Point defects in crystals that contain sulfur compared by change in volume per atom and distance to the site's neighbours

Using SevenNet, the change in volume per atom and distance to the site's neighbours of 11 point defects in crystals that contain sulfur were calculated with SevenNet-0+D3(BJ). The results are set out in the table below.

<table>
<tr><th>crystal</th><th>crystal structure</th><th>defect</th><th>change in volume (%)</th><th>mean distance to neighbours (Å)</th></tr>
<tr><td>Mg7ZnS8</td><td>Cmmm</td><td>Bi-doped, cell of 48 atoms</td><td>2.16</td><td>2.739</td></tr>
<tr><td>Rb2S</td><td>antifluorite</td><td>6.25% I</td><td>2.15</td><td>3.654</td></tr>
<tr><td>Sn2SeS3</td><td>P3m1</td><td>Te-doped, cell of 24 atoms</td><td>2.09</td><td>2.880</td></tr>
<tr><td>WMo3SeS7</td><td>P3m1</td><td>I-doped, cell of 48 atoms</td><td>1.93</td><td>2.745</td></tr>
<tr><td>CdS</td><td>wurtzite</td><td>12.5% As, −0.8% biaxial strain in the (0001) plane</td><td>1.18</td><td>2.580</td></tr>
<tr><td>ZnS</td><td>zinc blende</td><td>3.7% Au</td><td>0.53</td><td>2.410</td></tr>
<tr><td>MoS2</td><td>P6_3/mmc</td><td>W-doped, +2.4% biaxial strain in the (0001) plane, cell of 24 atoms</td><td>0.28</td><td>2.418</td></tr>
<tr><td>Zn2SeS</td><td>P-4m2</td><td>6.25% Al, +0.5% biaxial strain in the (001) plane</td><td>0.10</td><td>2.343</td></tr>
<tr><td>Mo4Te3Se2S3</td><td>Cm</td><td>12.5% P</td><td>−0.62</td><td>2.437</td></tr>
<tr><td>ZrHfS4</td><td>P-3m1</td><td>Al-doped, cell of 24 atoms</td><td>−0.68</td><td>2.449</td></tr>
<tr><td>NaGaS2</td><td>I-42d</td><td>Li-doped, cell of 32 atoms</td><td>−0.74</td><td>2.558</td></tr>
</table>

The largest distance to the site's neighbours in the table belongs to Rb2S with 6.25% I, at 3.654 Å, and the smallest to Zn2SeS with 6.25% Al, at 2.343 Å. By and large, change in volume per atom and distance to the site's neighbours rise together in this table, with a larger change in volume per atom usually meaning a larger distance to the site's neighbours. Compare ZnS with 3.7% Au with Li-doped NaGaS2. The change in volume per atom of ZnS with 3.7% Au is 0.53 %, that of Li-doped NaGaS2 −0.74 %, and yet the distance to the site's neighbours of ZnS with 3.7% Au (2.410 Å) is smaller than that of Li-doped NaGaS2 (2.558 Å). A similar departure is seen with Bi-doped Mg7ZnS8 and Te-doped Sn2SeS3. The change in volume per atom of Bi-doped Mg7ZnS8 is larger than that of Te-doped Sn2SeS3, 2.16 % against 2.09 %, but its distance to the site's neighbours, 2.739 Å, is smaller than that of Te-doped Sn2SeS3, which is 2.880 Å. A similar change in volume per atom does not mean a similar distance to the site's neighbours. For Bi-doped Mg7ZnS8 the values are 2.16 % and 2.739 Å, for Rb2S with 6.25% I they are 2.15 % and 3.654 Å.